Results for crystals that contain lithium: volume per atom, band gap and density

Calculations with PBEsol, carried out in the unnamed plane-wave code, provided the volume per atom, band gap and density of the 15 crystals that contain lithium given in the table. The mean atomic mass is not a calculated quantity. It follows directly from the chemical formula.

```
crystal     structure  volume per atom (Å³)  mean atomic mass (u)  band gap (eV)  density (g/cm³)
LiBiSe3          R-3c                24.058                    91           0.00            6.251
LiMg14Ti         Amm2                21.743                    25           0.00            1.886
LiPt5          P6/mmm                17.249                   164           0.00           15.761
LiSc2Rh       Heusler                17.021                    50           0.00            4.872
LiIn2Ru       Heusler                16.587                    84           0.00            8.450
LiCuAg2Se2      P-6m2                16.356                    74           0.00            7.516
Li5HfAs2N      P4/mmm                14.635                    42           0.00            4.753
LiZr2FeO6        Amm2                13.785                    34           0.47            4.111
Li4NbAu3O8       C2/m                11.462                    52           0.00            7.602
LiLaTi2O6      P4/mmm                11.442                    34           2.01            4.899
Li6AsPO8           Pm                10.035                    17           4.72            2.849
Li2PdH2        I4/mmm                 9.569                    24           0.00            4.245
Li2ScGaO4        C2/m                 9.454                    24           3.83            4.228
Na2LiNi3O6        P-1                 9.333                    27           0.00            4.819
Li7TaO6            R3                 9.150                    23           4.47            4.220
```

- The volume per atom ranges from 9.150 Å³ for Li7TaO6 to 24.058 Å³ for LiBiSe3.
- The volumes per atom and mean atomic masses in the table are broadly correlated: crystals with a larger volume per atom mostly show a higher mean atomic mass.
- This trend is not followed by LiMg14Ti and Li4NbAu3O8. For LiMg14Ti, the volume per atom is 21.743 Å³ and the mean atomic mass is 25 u, while for Li4NbAu3O8 they are 11.462 Å³ and 52 u. Thus the volume per atom of LiMg14Ti is larger, but its mean atomic mass is lower.
- A further exception is found for Li6AsPO8 and Na2LiNi3O6: Li6AsPO8 has the larger volume per atom of the two (10.035 Å³ against 9.333 Å³), yet its mean atomic mass (17 u) is lower than that of Na2LiNi3O6 (27 u).
- Among the crystals in the table, 7 contain oxygen. Their mean volume per atom is 10.666 Å³, while that of the others is 17.152 Å³.